# A table of mean nearest-neighbour distance and Fermi velocity for elemental crystals

Here we have 16 elemental crystals. For each one the table gives the mean nearest-neighbour distance and Fermi velocity. These are calculated values, from rSCAN runs in VASP 6.6.1.

| crystal | structure | mean nearest-neighbour distance (Å) | mean Fermi velocity (×10⁵ m/s) |
|---|---|---|---|
| Ni | bcc | 2.39 | 3.747 |
| Fe | fcc | 2.41 | 3.812 |
| Fe | bcc | 2.47 | 4.367 |
| Pd | fcc | 2.76 | 2.919 |
| Pt | fcc | 2.79 | 4.325 |
| Ti | bcc | 2.81 | 3.049 |
| Al | fcc | 2.82 | 15.365 |
| Ta | bcc | 2.86 | 6.178 |
| Nb | bcc | 2.87 | 5.735 |
| Nb | fcc | 2.97 | 5.200 |
| Li | bcc | 3.02 | 9.181 |
| Hf | fcc | 3.16 | 4.696 |
| Bi | Pm-3m | 3.26 | 17.704 |
| Sb | bcc | 3.27 | 14.772 |
| In | I4/mmm | 3.28 | 15.944 |
| Bi | bcc | 3.44 | 13.856 |

Which crystal has the largest mean nearest-neighbour distance? It is Bi (bcc), at 3.44 Å. The smallest belongs to Ni, at 2.39 Å. The Fermi velocity and the mean nearest-neighbour distance tend to rise together in this table. A crystal with a higher Fermi velocity will most often have a larger mean nearest-neighbour distance. A few may break the pattern. Not every pair follows the trend. For Al the Fermi velocity is 15.365 ×10⁵ m/s and the mean nearest-neighbour distance is 2.82 Å. For Hf they are 4.696 ×10⁵ m/s and 3.16 Å. So Al has the higher Fermi velocity, but its mean nearest-neighbour distance is smaller.